Computed mean nearest-neighbour distance, formation energy and minimum direct gap for a set of crystals of space group Pnma

The mean nearest-neighbour distance, formation energy and minimum direct gap shown for these 8 crystals of space group Pnma are calculated values, obtained with r2SCAN in VASP 6.6.1. The mean atomic mass column is read off the formula, not computed in the runs.

```
crystal,mean atomic mass (u),mean nearest-neighbour distance (Å),formation energy (eV/atom),minimum direct gap (eV)
BiSeI,138.28,2.89,-0.5602,1.891
LaAsTe,113.81,3.01,-1.5184,0.256
Ba2CdSe3,104.00,2.87,-1.8588,2.133
GaSnBO4,37.61,1.65,-2.1191,3.479
NaZnF3,29.07,2.07,-2.7875,4.612
CaTiO3,27.19,2.04,-3.4883,2.842
TiO2,26.62,1.83,-3.2968,3.756
FeB2,25.82,1.83,-0.1335,0.784
```

As a rule, though not without exceptions, the mean nearest-neighbour distance is larger where the mean atomic mass is higher. GaSnBO4 and CaTiO3 do not fit the pattern. The mean atomic mass of GaSnBO4, 37.61 u, is higher than that of CaTiO3, 27.19 u, but its mean nearest-neighbour distance is smaller: 1.65 Å versus 2.04 Å. GaSnBO4 has the smallest mean nearest-neighbour distance in the set, 1.65 Å, while that of LaAsTe is the largest, at 3.01 Å.